We ran PBEsol calculations in VASP for 14 crystals of space group P-3m1. The table shows the resulting extinction coefficient at 193 nm, refractive index at 589 nm, band gap and density.

```
crystal    extinction coefficient at 193 nm  refractive index at 589 nm  band gap (eV)  density (g/cm³)
Mg4ZnSnO6                             0.937                       1.935          0.561              5.0
LaYAl2O6                              0.922                       2.079          3.450              5.0
Mg4ZnCdO6                             0.541                       2.115          2.189              5.1
LaTiAl2O6                             0.936                       2.143          0.000              4.9
LaScAl2O6                             1.005                       2.150          3.537              4.7
LaAl2BiO6                             0.938                       2.353          2.118              6.3
ZnCdC2N4                              1.359                       2.397          2.130              4.5
Al7InN8                               1.278                       2.514          3.676              4.8
Ba3P2S8                               1.587                       2.741          1.755              3.8
LuYN2                                 1.218                       2.896          0.000              8.9
CaAg2S2                               1.730                       2.985          0.773              5.4
Al7InAs8                              2.781                       3.623          0.000              5.0
Y2Se3                                 2.209                       3.737          1.012              5.3
Al7InP8                               3.015                       5.224          0.000              3.5
```

Crystals with a higher extinction coefficient at 193 nm tend to have a higher refractive index at 589 nm as well. Not all crystals follow it. Mg4ZnSnO6 has a higher extinction coefficient at 193 nm than Mg4ZnCdO6, 0.937 versus 0.541. Its refractive index at 589 nm, however, is lower: 1.935 versus 2.115. The mean extinction coefficient at 193 nm is 2.358 for the 3 crystals that contain indium. It is 1.217 for the remaining crystals.